For 6 crystals of the CdI2 type, the lattice parameter c, formation energy and density were calculated with rev-vdW-DF2 in CP2K 2026.2 and are given in the table.

| crystal | c (Å) | formation energy (eV/atom) | density (g/cm³) |
|---|---|---|---|
| HfSe2 | 6.1664 | -1.388 | 7.48 |
| VS2 | 5.7832 | -1.037 | 3.78 |
| TiS2 | 5.6685 | -1.478 | 3.29 |
| IrSe2 | 5.1178 | -0.222 | 9.58 |
| NbS2 | 5.8825 | -1.176 | 4.52 |
| PtAs2 | 4.9889 | -0.147 | 10.00 |

The formation energy ranges from -1.478 eV/atom for TiS2 to -0.147 eV/atom for PtAs2. As a tendency, the density increases with the formation energy. VS2 has a higher formation energy than HfSe2, -1.037 eV/atom against -1.388 eV/atom. Its density is nevertheless lower, 3.78 g/cm³ against 7.48 g/cm³. Crystals that contain sulfur, 3 in number, have a mean formation energy of -1.230 eV/atom, while the rest average -0.586 eV/atom.